Using VASP 6.6.1 with PBE, we computed the electronic permittivity, mean nearest-neighbour distance and formation energy for a set of 6 crystals that contain hafnium, listed in the table that follows. One column, the mean atomic mass, is simply worked out from the formula rather than calculated.

```
crystal               electronic relative permittivity  mean atomic mass (u)  mean nearest-neighbour distance (Å)  formation energy (eV/atom)
ZrHfTi2O8 (I-4m2)                                5.077                 41.12                                1.863                     -3.1943
Sr2HfTiO6 (P4mm)                                 4.869                 49.76                                2.102                     -3.2640
Sr2HfGeO6 (Fm-3m)                                4.308                 52.24                                2.114                     -2.8302
Y2Hf2O7 (Fd-3m)                                  4.489                 58.80                                2.128                     -3.5860
BaSr2HfTi2O9 (P-3m1)                             5.639                 48.72                                2.155                     -3.2192
Cs2HfF6 (P-3m1)                                  2.216                 62.03                                2.277                     -3.4858
```

Cs2HfF6 stands out with the largest mean nearest-neighbour distance in the table (2.277 Å), and ZrHfTi2O8 has the smallest mean nearest-neighbour distance (1.863 Å). The mean nearest-neighbour distance and the mean atomic mass follow each other fairly well. A larger mean nearest-neighbour distance usually means a higher mean atomic mass. Compare BaSr2HfTi2O9 with Sr2HfGeO6: the mean nearest-neighbour distance is larger for BaSr2HfTi2O9 (2.155 Å against 2.114 Å), while the mean atomic mass is lower (48.72 u against 52.24 u).